**Results for crystals of space group Pm: maximum zone-centre phonon frequency without LO shift, density, minimum optical phonon frequency and mean nearest-neighbour distance**

Below are 8 crystals of space group Pm with their maximum zone-centre phonon frequency without LO shift, density, minimum optical phonon frequency and mean nearest-neighbour distance, each calculated with SevenNet-l3i5+D3(BJ) using SevenNet 0.13.0.

| crystal | max. phonon at Γ, no LO shift (cm⁻¹) | density (g/cm³) | min. optical phonon at Γ (cm⁻¹) | mean nearest-neighbour distance (Å) |
|---|---|---|---|---|
| NaLiH2S2 | 2607.2 | 1.65 | −156.40 | 1.759 |
| BaSrTe2O6 | 711.2 | 5.46 | 28.74 | 2.055 |
| BiSb3Te2Se4 | 186.1 | 6.74 | 36.82 | 2.860 |
| Bi2Sb2Te5Se | 166.7 | 7.22 | 38.97 | 2.958 |
| BiSb3Te4Se2 | 173.5 | 6.91 | 39.73 | 2.947 |
| La2Lu2N3F3 | 619.4 | 7.77 | 51.46 | 2.292 |
| Ge3Sn3N8 | 836.2 | 5.57 | 61.63 | 1.902 |
| Si2GeSnO8 | 895.3 | 5.57 | 148.70 | 1.839 |

Sorting the crystals by mean nearest-neighbour distance gives exactly the reverse of the order by maximum zone-centre phonon frequency without LO shift. Of all entries, Bi2Sb2Te5Se has the largest mean nearest-neighbour distance (2.958 Å) and NaLiH2S2 the smallest mean nearest-neighbour distance (1.759 Å). Read each negative frequency in the table as an imaginary one. It signals that the structure is unstable in its present form.